We start from 6 crystals of space group R3 that contain arsenic. For each of them the table gives the density, mean nearest-neighbour distance, lattice parameter c and formation energy, calculated at the PBEsol level with GPAW. Keep in mind that these calculations say nothing about whether every one of these crystals can actually be made. Some are known only from calculations.

| crystal | density (g/cm³) | mean nearest-neighbour distance (Å) | c (Å) | formation energy (eV/atom) |
|---|---|---|---|---|
| Fe2BiAsO6 | 6.9 | 1.9224 | 13.87 | -1.1568 |
| Ag6AsPO6 | 7.4 | 1.9439 | 10.23 | -0.6567 |
| Ru2BiAsO6 | 8.4 | 2.0330 | 12.65 | -0.8957 |
| Ag6AsPS6 | 5.5 | 2.3132 | 8.82 | -0.0944 |
| Pt4SbAs7 | 10.7 | 2.4711 | 10.35 | -0.5076 |
| In8AsP7 | 5.4 | 2.5359 | 12.43 | -0.1138 |

- The lattice parameter c is largest for Fe2BiAsO6, at 13.87 Å, and smallest for Ag6AsPS6, at 8.82 Å.
- Compare the formation energy with the lattice parameter c: where the first is higher, the second is usually smaller.
- A counterexample is found in In8AsP7 and Ag6AsPO6: -0.1138 eV/atom against -0.6567 eV/atom in formation energy, so In8AsP7 has the higher formation energy, but 12.43 Å against 10.23 Å in lattice parameter c, so its lattice parameter c is larger.
- Averaged over the 3 crystals that contain phosphorus, the lattice parameter c is 10.49 Å. For the remaining crystals the average is 12.29 Å.